**Lattice parameter a, formation energy and band gap of crystals of space group I-42m**

The table lists lattice parameter a, formation energy and band gap for 7 crystals of space group I-42m, calculated with PBE+D3(BJ) in the unnamed plane-wave code.

| crystal | a (Å) | formation energy (eV/atom) | band gap (eV) |
|---|---|---|---|
| ZrHf3O8 | 5.08 | -3.48 | 4.467 |
| ZrHf2SnO8 | 5.09 | -3.01 | 3.682 |
| ZrSn3O8 | 5.08 | -2.06 | 1.816 |
| Zn3CdSe4 | 5.97 | -0.45 | 1.182 |
| ZnCd3Se4 | 6.40 | -0.43 | 0.689 |
| GeSn3S8 | 5.23 | -0.42 | 0.907 |
| Ge3SnS8 | 5.03 | -0.41 | 0.938 |

- Where the formation energy is higher, the band gap is usually smaller.
- Ge3SnS8 and ZnCd3Se4 go against this: Ge3SnS8 has the higher formation energy (-0.41 eV/atom against -0.43 eV/atom), yet its band gap is larger, 0.938 eV against 0.689 eV.
- For the remaining entries the mean band gap is 0.929 eV, against 3.322 eV for the 3 that contain oxygen.
- The band gap ranges from 0.689 eV for ZnCd3Se4 to 4.467 eV for ZrHf3O8.